**Computed lattice parameter c, mean nearest-neighbour distance and birefringence for crystals of the NiAs type**

The table lists the lattice parameter c, mean nearest-neighbour distance and birefringence of 6 crystals of the NiAs type, calculated with PBE in Quantum ESPRESSO 7.5. The mean atomic mass is not a result of the calculations but follows from the formula.

| crystal | c (Å) | mean nearest-neighbour distance (Å) | mean atomic mass (u) | birefringence, extraordinary less ordinary index |
|---|---|---|---|---|
| LiI | 6.981 | 3.00 | 67 | -0.0049 |
| NaCl | 7.093 | 2.88 | 29 | 0.0191 |
| BaO | 6.665 | 2.77 | 77 | 0.0597 |
| LiBr | 6.457 | 2.75 | 43 | -0.0081 |
| LiCl | 6.070 | 2.57 | 21 | -0.0029 |
| AlN | 4.889 | 2.05 | 20 | 0.0430 |

Of all entries, BaO has the highest birefringence (0.0597) and LiBr the lowest birefringence (-0.0081). No clear trend links the birefringence to the mean nearest-neighbour distance here. The 3 crystals that contain lithium have a mean birefringence of -0.0053. The others have a mean birefringence of 0.0406.